Below are 9 point defects in crystals that contain aluminium with their maximum gap near the Fermi level, change in volume per atom and distance to the site's neighbours, each calculated with r2SCAN using VASP.

| crystal | crystal structure | defect | max. gap near the Fermi level (eV) | change in volume (%) | mean distance to neighbours (Å) |
|---|---|---|---|---|---|
| Al4SbAs3 | Pmm2 | Se-doped, cell of 32 atoms | 1.29 | -1.70 | 2.5586 |
| Sc2AlIn3N6 | P3m1 | Ti-doped, cell of 36 atoms | 1.15 | -1.03 | 2.1692 |
| Al4AsP3 | Pm | 12.5% Zn | 1.94 | -0.32 | 2.3889 |
| Al7Sb3As4 | R3m | Ga-doped, cell of 42 atoms | 0.78 | 0.01 | 2.5130 |
| Al4GaB3P8 | Cm | 6.25% Si | 0.90 | 0.22 | 2.2386 |
| AlAs | wurtzite | 5.56% Ge | 1.05 | 0.51 | 2.5287 |
| YScAl4N6 | Cm | C-doped, cell of 36 atoms | 1.45 | 0.92 | 2.0303 |
| AlBiO3 | R3c | Ga-doped, cell of 40 atoms | 3.38 | 1.19 | 1.9836 |
| AlIn2SbAs2 | Imm2 | 10% Te | 0.33 | 2.65 | 2.8572 |

Knowing the change in volume per atom of a crystal here tells you little about its maximum gap near the Fermi level. In this table, AlIn2SbAs2 with 10% Te has the largest change in volume per atom, at 2.65 %, and Se-doped Al4SbAs3 the smallest, at -1.70 %.